# Point defects in crystals that contain oxygen: computed change in volume per atom, distance to the site's neighbours and maximum gap near the Fermi level

This entry collects change in volume per atom, distance to the site's neighbours and maximum gap near the Fermi level of 12 point defects in crystals that contain oxygen, each obtained with PBEsol in CP2K.

```
crystal	crystal structure	defect	change in volume (%)	mean distance to neighbours (Å)	max. gap near the Fermi level (eV)
Ba3ZnN2O	P4/mmm	P-doped, cell of 28 atoms	3.95	2.1231	0.73
SnSiO4	P2_1	12.5% F	10.57	1.8016	1.60
TaNbO5	Pm	10% Cl	1.96	2.4219	2.19
TiO2	P4_2/mnm	W-doped, cell of 24 atoms	1.31	1.9329	1.89
RbLiTa2O6	Pmm2	8.33% F	0.97	2.2428	2.11
BaSrTi2O6	I4mm	Sb-doped, cell of 30 atoms	1.92	2.0254	2.00
Ga2O3	R-3c	12.5% Zr	6.66	2.1242	2.32
ZrO2	P2_1/c	Pb-doped, cell of 24 atoms	2.28	2.2531	2.10
La2TaNbO8	C2	Y-doped, cell of 24 atoms	-2.86	2.3956	3.62
Ta2O5	Cmmm	8.33% Bi	1.86	2.0979	1.21
ZrHfO4	P-4m2	25% Y	1.88	2.2535	4.39
WO3	P4/nmm	12.5% Ti	0.31	1.9052	0.98
```

Where the distance to the site's neighbours is larger, the maximum gap near the Fermi level is mostly larger too. Compare P-doped Ba3ZnN2O with SnSiO4 with 12.5% F: the distance to the site's neighbours is 2.1231 Å against 1.8016 Å, while the maximum gap near the Fermi level is 0.73 eV against 1.60 eV, so the maximum gap near the Fermi level of P-doped Ba3ZnN2O is smaller despite its larger distance to the site's neighbours. The mean distance to the site's neighbours is 2.2896 Å for the 4 crystals that contain tantalum and 2.0524 Å for all others. TaNbO5 with 10% Cl has the largest distance to the site's neighbours in the table (2.4219 Å), and SnSiO4 with 12.5% F has the smallest distance to the site's neighbours (1.8016 Å).